### Distance to the site's neighbours and change in volume per atom of point defects in crystals that contain gallium

Listed here are 12 point defects in crystals that contain gallium together with their distance to the site's neighbours and change in volume per atom, which were obtained from PET-OMat-S calculations in UPET.

```
crystal	crystal structure	defect	mean distance to neighbours (Å)	change in volume (%)
GaAl3N4	P-43m	Si-doped, cell of 32 atoms	2.27	5.5
AlGa3As2N2	P3m1	Sn-doped, cell of 32 atoms	2.15	2.7
Al2Ga2As3P	P-4m2	Pb-doped, +0.5% biaxial strain in the (001) plane, cell of 32 atoms	2.71	1.5
GaN	zinc blende	Mg-doped, cell of 32 atoms	2.06	1.0
Al2Ga3InSb6	P3m1	Cd-doped, cell of 36 atoms	2.81	0.8
GaInSbP	R3m	Ge-doped, cell of 28 atoms	2.74	0.7
GaAgO2	R-3m	7.69% Hg	2.14	0.5
Zn3Ga2O6	R3m	5.56% N	2.03	0.3
AlGa3In4N8	Cm	Cd-doped, cell of 32 atoms	2.25	0.2
AlGa2In2P5	Cm	Mg-doped, cell of 30 atoms	2.52	-0.3
Ga2BiSb	I-42d	Sn-doped, cell of 32 atoms	2.66	-1.0
YAlGaInO6	R3	Zn-doped, cell of 40 atoms	2.22	-1.1
```

- Of all entries, Zn3Ga2O6 with 5.56% N has the smallest distance to the site's neighbours at 2.03 Å, whereas Cd-doped Al2Ga3InSb6 reaches 2.81 Å, the largest distance to the site's neighbours listed.
- Within this set, the change in volume per atom does not follow the distance to the site's neighbours in any obvious way.
- For Si-doped GaAl3N4 and Cd-doped AlGa3In4N8, the distance to the site's neighbours is nearly identical (2.27 Å and 2.25 Å), whereas the change in volume per atom differs markedly (5.5 % and 0.2 %).
- Splitting the table into the 3 crystals that contain antimony and the rest gives mean values of distance to the site's neighbours of 2.74 Å and 2.26 Å, respectively.